Using PET-MAD-S 1.6 in UPET 0.3.1, we obtain the volume per atom and Poisson's ratio of 12 crystals that contain carbon. The table below lists the results.

```json
[
  {"crystal": "WMoC", "structure": "R3m", "volume per atom (Å³)": 12.26, "Poisson's ratio": 0.341},
  {"crystal": "VWC2", "structure": "P-6m2", "volume per atom (Å³)": 11.39, "Poisson's ratio": 0.339},
  {"crystal": "Mg2ZnC3N6", "structure": "C2/m", "volume per atom (Å³)": 10.77, "Poisson's ratio": 0.322},
  {"crystal": "GeSn2C", "structure": "R3m", "volume per atom (Å³)": 21.89, "Poisson's ratio": 0.284},
  {"crystal": "Hf2VCN2", "structure": "Immm", "volume per atom (Å³)": 11.00, "Poisson's ratio": 0.260},
  {"crystal": "Nb3Mo3C2N4", "structure": "P-3m1", "volume per atom (Å³)": 10.71, "Poisson's ratio": 0.260},
  {"crystal": "Zr4SiC3", "structure": "P6_3/mmc", "volume per atom (Å³)": 14.77, "Poisson's ratio": 0.243},
  {"crystal": "Ta5NbV2C8", "structure": "P2/m", "volume per atom (Å³)": 10.64, "Poisson's ratio": 0.234},
  {"crystal": "ZrHf4CN4", "structure": "Imm2", "volume per atom (Å³)": 11.94, "Poisson's ratio": 0.229},
  {"crystal": "Ti2Nb2C3N", "structure": "I4/mmm", "volume per atom (Å³)": 10.65, "Poisson's ratio": 0.215},
  {"crystal": "Hf3CN2", "structure": "C2/m", "volume per atom (Å³)": 11.94, "Poisson's ratio": 0.213},
  {"crystal": "Si4GeC3", "structure": "P-43m", "volume per atom (Å³)": 12.54, "Poisson's ratio": 0.188}
]
```

Across the table, the volume per atom gives no clear indication of the Poisson's ratio. The Poisson's ratio ranges from 0.188 for Si4GeC3 to 0.341 for WMoC.